# Computed formation energy, maximum zone-centre phonon frequency without LO shift and density of some crystals that contain germanium

Using SIESTA, the formation energy, maximum zone-centre phonon frequency without LO shift and density of 9 crystals that contain germanium were calculated with PBE. The results are set out in the table below.

| crystal | structure | formation energy (eV/atom) | max. phonon at Γ, no LO shift (cm⁻¹) | density (g/cm³) |
|---|---|---|---|---|
| Si2GeSn | P3m1 | 0.139 | 442.61 | 4.06 |
| LiCd2Ge | F-43m | -0.092 | 182.68 | 6.40 |
| HfPtGe | half-Heusler | -0.933 | 191.26 | 12.51 |
| ZrSi2GeO8 | I-4m2 | -2.373 | 1015.99 | 4.53 |
| Ba4GeBr4 | P-43m | -1.663 | 143.51 | 3.70 |
| TiPtGe | half-Heusler | -0.833 | 240.50 | 9.69 |
| GeSnSe2 | R-3m | -0.367 | 154.81 | 5.62 |
| NiSiGe | half-Heusler | -0.174 | 261.96 | 5.95 |
| RuGe | CsCl type | -0.203 | 132.86 | 10.11 |

In this table, density and maximum zone-centre phonon frequency without LO shift show no clear relation to each other. Of all the crystals listed, ZrSi2GeO8 has the highest maximum zone-centre phonon frequency without LO shift (1015.99 cm⁻¹) and RuGe the lowest (132.86 cm⁻¹). The mean maximum zone-centre phonon frequency without LO shift is 573.52 cm⁻¹ for the 3 crystals that contain silicon and 174.27 cm⁻¹ for the rest of the table.